# Films with (100) faces that contain antimony and their calculated band gap, work function and mean nearest-neighbour distance

This brief covers 6 films with (100) faces that contain antimony. Their band gap, work function and mean nearest-neighbour distance, as listed in the table, were calculated with PBEsol in Quantum ESPRESSO 7.5.

| crystal | crystal structure | film | band gap (eV) | work function (eV) | mean nearest-neighbour distance (Å) |
|---|---|---|---|---|---|
| GaNi2Sb(100) | Pmn2_1 | 3.7 Å | 0.00 | 4.52 | 2.3948 |
| Sb2PClO(100) | P4/nmm | 5.8 Å | 0.00 | 4.36 | 2.4130 |
| AlIn2Sb2N(100) | I-4m2 | 8.2 Å | 0.00 | 4.30 | 2.3979 |
| Mn2Sb(100) | P4/nmm | 5.8 Å | 0.00 | 4.24 | 2.5618 |
| SrCu2Sb2(100) | P4/nmm | 4.5 Å | 0.00 | 3.90 | 2.6531 |
| Sr4Sb2O(100) | I4/mmm | 12.3 Å | 0.00 | 2.97 | 2.8134 |

A larger mean nearest-neighbour distance is, for the most part, accompanied by a smaller work function. Sb2PClO(100) and AlIn2Sb2N(100) run against this tendency. The mean nearest-neighbour distance of Sb2PClO(100) is larger (2.4130 Å against 2.3979 Å), yet its work function is larger (4.36 eV against 4.30 eV). The mean nearest-neighbour distance ranges from 2.3948 Å for GaNi2Sb(100) to 2.8134 Å for Sr4Sb2O(100).